# Volume per atom, density and band gap computed for a set of crystals that contain magnesium

The values of volume per atom, density and band gap shown here for 10 crystals that contain magnesium were obtained from calculations with PBEsol, run in VASP. The mean atomic mass in the table comes from the formula of each crystal rather than from the calculations.

```
crystal     structure  mean atomic mass (u)  volume per atom (Å³)  density (g/cm³)  band gap (eV)
MgB6            Pm-3m                    13                  9.83             2.15            0.0
Li2Mg4CoAu       R-3m                    46                 16.33             4.66            0.0
Mg4Al3In         R-3m                    37                 20.14             3.02            0.0
MgPbBi2        P4/mmm                   162                 28.27             9.54            0.0
MgCdTe2         P-3m1                    98                 26.66             6.10            0.0
MgGaCd          I-4m2                    69                 22.78             5.02            0.0
CaMgCdSb2        P3m1                    84                 27.81             5.02            0.6
MgCd3Se4        P-43m                    85                 27.69             5.08            1.0
MgSc2ZrO6      P2_1/c                    30                 10.97             4.56            3.8
MgCl2          Pna2_1                    32                 28.78             1.83            5.1
```

In most pairs of crystals, the one with the higher density also has the higher mean atomic mass. The tendency does not hold for MgB6 and MgCl2. Although the density of MgB6 is higher (2.15 g/cm³ compared with 1.83 g/cm³), its mean atomic mass of 13 u is lower than the 32 u of MgCl2. MgCl2 is less dense than MgB6 even though its atoms are heavier on average. The reason is that the volume per atom of MgCl2 is 28.78 Å³, compared with 9.83 Å³ for MgB6, and in the ratio that defines density this larger volume wins out. The highest density in the table belongs to MgPbBi2 (9.54 g/cm³), the lowest to MgCl2 (1.83 g/cm³).